On the band gap, lattice parameter c, volume per atom and density of crystals of space group C2/m

The following table lists 9 crystals of space group C2/m together with their band gap, lattice parameter c, volume per atom and density, values that were obtained from HISS+SOC calculations carried out in the unnamed plane-wave code.

```
crystal   band gap (eV)   c (Å)  volume per atom (Å³)  density (g/cm³)
BaW2O6            3.000  6.0346                 14.92             7.43
MgTa2O6           7.045  6.6309                 12.22             7.28
BaW2Se6           1.249  7.5703                 28.36             6.37
GeSn2Te4          0.000  7.3545                 30.91             6.30
GeSn2Se4          0.000  6.8610                 25.60             5.80
MgSb2O6           4.574  6.6064                 12.07             5.56
BaW2S6            1.581  7.2171                 24.93             5.16
MgNb2O6           6.460  6.6338                 12.20             4.63
MgP2O6            8.590  5.8815                 11.24             2.99
```

On the whole, crystals with a larger lattice parameter c also tend to have a larger volume per atom, although the tendency is not without exceptions. An exception can be seen in MgNb2O6 compared with BaW2O6, since MgNb2O6 has a larger lattice parameter c (6.6338 Å as opposed to 6.0346 Å) but a smaller volume per atom (12.20 Å³ as opposed to 14.92 Å³). Each step down the group in the series BaW2O6 6.0346 Å, BaW2S6 7.2171 Å, BaW2Se6 7.5703 Å brings an increase in the lattice parameter c. The 5 crystals that contain oxygen have a mean lattice parameter c of 6.3574 Å, while the remaining ones have a mean of 7.2507 Å. Within this set, BaW2Se6 has the largest lattice parameter c, at 7.5703 Å, whereas MgP2O6 has the smallest lattice parameter c, at 5.8815 Å.